For this screening we calculated the elastic constant C12 and elastic constant C13 of 13 crystals that contain silver using PET-MAD-S 1.6 as implemented in UPET 0.3.1, and the results are collected in the table.

```
crystal     structure  C12 (GPa)  C13 (GPa)
Li4AgBr5       I4/mmm      22.64         21
NaAgBrF           R3m      40.99         28
Y3AgAs2Te2      P-4m2     125.72         29
Ag5Cl4F        I4/mmm      35.41         39
InAgAuSn         P3m1      68.68         47
YScAg2H8          I-4      67.44         51
AgAuPd2Sn2      P-3m1     104.00         68
CdAg2Au         P-3m1      80.31         69
Ag3Pd3Sn2         R3m      94.77         75
Ag2Au2PdSb      P-4m2      99.59         87
Sc2AgGeN4       P-6m2     154.14        100
TiAgIrRu         P3m1     133.11        139
AgIr2W         P4/mmm     106.91        155
```

Sorting the table by elastic constant C12 shows that the elastic constant C13 mostly increases along with it, in the sense that a higher elastic constant C12 tends to go with a higher elastic constant C13. Compare Y3AgAs2Te2 with CdAg2Au: the elastic constant C12 is higher for Y3AgAs2Te2 (125.72 GPa against 80.31 GPa), while the elastic constant C13 is lower (29 GPa against 69 GPa). The highest elastic constant C13 belongs to AgIr2W and the lowest elastic constant C13 to Li4AgBr5, with 155 GPa and 21 GPa respectively.